Calculated ionisation energy and band gap of films with (11-20) faces

Using CP2K at the PBE+D3 level, the ionisation energy and band gap were worked out for 10 films with (11-20) faces, as the table shows. Before these calculations, the crystal structures had been relaxed with PBE.

| crystal | crystal structure | film | ionisation energy (eV) | band gap (eV) |
|---|---|---|---|---|
| Al2Ga3As3P2(11-20) | R3m | 4.0 Å | 5.608 | 1.863 |
| Na3Li3Sb2(11-20) | P3m1 | 10.1 Å | 3.365 | 0.699 |
| GaInSb2(11-20) | P3m1 | 4.5 Å | 5.033 | 1.343 |
| Ge5Sn(11-20) | P3m1 | 6.3 Å, H-capped | 4.726 | 0.968 |
| InAlSb2(11-20) | R3m | 9.1 Å | 4.712 | 0.874 |
| ZnCdTeSe(11-20) | R3m | 4.4 Å | 5.466 | 2.154 |
| GaAlAs2(11-20) | R3m | 8.1 Å | 5.204 | 1.139 |
| Al2O3(11-20) | R-3c | 4.8 Å | 6.769 | 2.884 |
| Ga2In2AsP3(11-20) | R3m | 8.2 Å | 5.243 | 1.319 |
| Li3P(11-20) | P6_3/mmc | 8.5 Å | 4.094 | 1.008 |

The largest band gap belonged to Al2O3(11-20) (2.884 eV), the smallest to Na3Li3Sb2(11-20) (0.699 eV). Broadly, the crystals with the larger band gaps were also those with the higher ionisation energies. A counterexample came from GaInSb2(11-20) and GaAlAs2(11-20): with 1.343 eV the band gap of GaInSb2(11-20) was larger than the 1.139 eV of GaAlAs2(11-20), but its ionisation energy of 5.033 eV was lower than 5.204 eV. Averaged over the 3 crystals that contain antimony, the band gap came to 0.972 eV. For the others it was 1.619 eV.